# Films that contain cobalt: density of states near the Fermi level, maximum atomic spin moment and mean nearest-neighbour distance

For 11 films that contain cobalt, the table gives density of states near the Fermi level, maximum atomic spin moment and mean nearest-neighbour distance as calculated with PBEsol in VASP 6.6.1.

\begin{tabular}{lrrrrr}
\hline
crystal & crystal structure & film & DOS within 0.2 eV of the Fermi level (states/eV per atom) & max. spin moment of an atom (μB) & mean nearest-neighbour distance (Å) \\
\hline
AlCoRu(001) & – & 8 Å, Ru at the surface & 1.2 & 1.16 & 2.470 \\
VCo2Sn(110) & Heusler & 6.3 Å & 1.2 & 0.55 & 2.468 \\
TiGaCo2(110) & – & 8 Å, Ga at the surface & 0.8 & 0.44 & 2.434 \\
FeCoNi(010) & Imm2 & 5.3 Å & 1.3 & 2.85 & 2.433 \\
FeCoRu(001) & – & 12 Å, Ru at the surface & 1.4 & 2.40 & 2.409 \\
Fe2Co3W(010) & – & 12 Å, W at the surface & 1.2 & 2.56 & 2.406 \\
MnCo2Ge(110) & Heusler & 4.0 Å & 1.1 & 3.31 & 2.387 \\
HfCoSi(110) & half-Heusler & 10.1 Å & 0.9 & 0.00 & 2.383 \\
TiCoCu(001) & – & 9 Å, Co at the surface & 1.0 & 0.63 & 2.353 \\
Co4SiGe(010) & P2\_1/m & 5.6 Å & 1.2 & 1.68 & 2.333 \\
BeCo(110) & CsCl type & 14.5 Å & 1.0 & 0.85 & 2.207 \\
\hline
\end{tabular}

The density of states near the Fermi level is highest for FeCoRu(001) (1.4 states/eV per atom) and lowest for TiGaCo2(110) (0.8 states/eV per atom). In most cases, the maximum atomic spin moment is larger where the density of states near the Fermi level is higher. FeCoRu(001) runs against this: its density of states near the Fermi level is higher than that of MnCo2Ge(110) (1.4 states/eV per atom against 1.1 states/eV per atom), yet its maximum atomic spin moment, 2.40 μB, is smaller than the 3.31 μB of MnCo2Ge(110). Comparing VCo2Sn(110) with BeCo(110) gives a further exception: the density of states near the Fermi level is higher for VCo2Sn(110) (1.2 states/eV per atom) than for BeCo(110) (1.0 states/eV per atom), but the maximum atomic spin moment is smaller for VCo2Sn(110) (0.55 μB) than for BeCo(110) (0.85 μB).